**Crystals that contain tin, calculated minimum direct gaps**

This table holds calculated minimum direct gaps for 7 crystals that contain tin. The method was LAK, and the program was VASP. Before these calculations, the geometries were relaxed with r2SCAN. Mean atomic mass is a property of the formula, not an output of the calculations.

```
crystal        structure  minimum direct gap (eV)  mean atomic mass (u)
ZnSnN2            P2_1/c                      0.8                 53.03
Si7SnC8               Cm                      2.4                 25.71
SrSn2PbSe6          Imm2                      0.5                100.61
Cs2SnPbBr2Cl4     I4/mmm                      1.6                 89.33
Si6SnC7              R3m                      3.1                 26.52
GeSnTeSe             R3m                      0.7                 99.48
HfSnO4            P2_1/c                      3.6                 60.20
```

The minimum direct gap is largest for HfSnO4 and smallest for SrSn2PbSe6. The two values are 3.6 eV and 0.5 eV. A larger minimum direct gap usually goes with a lower mean atomic mass in this table. The trend fails for HfSnO4 against Si7SnC8. Minimum direct gap: 3.6 eV and 2.4 eV. Mean atomic mass: 60.20 u and 25.71 u. The mean atomic mass of HfSnO4 is higher despite the larger minimum direct gap.